Calculated degree of spin polarisation near the Fermi level, volume per atom and maximum atomic spin moment for crystals of space group I4/mmm

6 crystals of space group I4/mmm with their degree of spin polarisation near the Fermi level, volume per atom and maximum atomic spin moment, calculated with PBE in VASP.

```
crystal   degree of spin polarisation (%)  volume per atom (Å³)  max. spin moment of an atom (μB)
GdFe2Sb2                            51.55                21.130                             6.848
DyFe2Ge2                            74.18                16.232                             4.583
Sr2CrO4                             98.44                13.198                             1.852
Fe4Pt                               64.24                12.694                             2.818
Co3Cu                               75.17                11.169                             1.733
Mn2FeCo2                            10.68                10.731                             2.367
```

Volume per atom is largest for GdFe2Sb2 (21.130 Å³) and smallest for Mn2FeCo2 (10.731 Å³). Mostly, a crystal with a larger volume per atom also has a larger maximum atomic spin moment. An exception is Sr2CrO4: its volume per atom is larger than that of Fe4Pt (13.198 Å³ against 12.694 Å³), yet its maximum atomic spin moment is smaller (1.852 μB against 2.818 μB).